This table holds calculated formation energy and band gap on the k-point mesh for 11 crystals of space group P1 that contain oxygen. The calculations used PBE+U and were run in VASP 6.6.1. A gap below 0.1 eV counts as zero.

| crystal | formation energy (eV/atom) | gap on the k-point mesh (eV) |
|---|---|---|
| BaTmFe4O7 | -2.27 | 1.78 |
| BaSr2Cr3O9 | -2.56 | 0.95 |
| TiVMn4O8 | -2.37 | 0.73 |
| Li3YV4O12 | -2.60 | 0.96 |
| KV4Mn3O12 | -2.30 | 0.00 |
| Li4Fe3O6 | -1.86 | 1.92 |
| Li4Mn3O6 | -2.09 | 0.00 |
| V7SnO12 | -2.32 | 1.09 |
| Ca6Cr5O15 | -2.70 | 1.18 |
| Ti2V2Bi2O11 | -2.60 | 1.29 |
| SrCr2Ni2O8 | -1.87 | 0.76 |

Crystals that contain manganese (3 of them) average 0.24 eV in band gap on the k-point mesh, while the others average 1.24 eV. Knowing the band gap on the k-point mesh of a crystal in this set says little about its formation energy.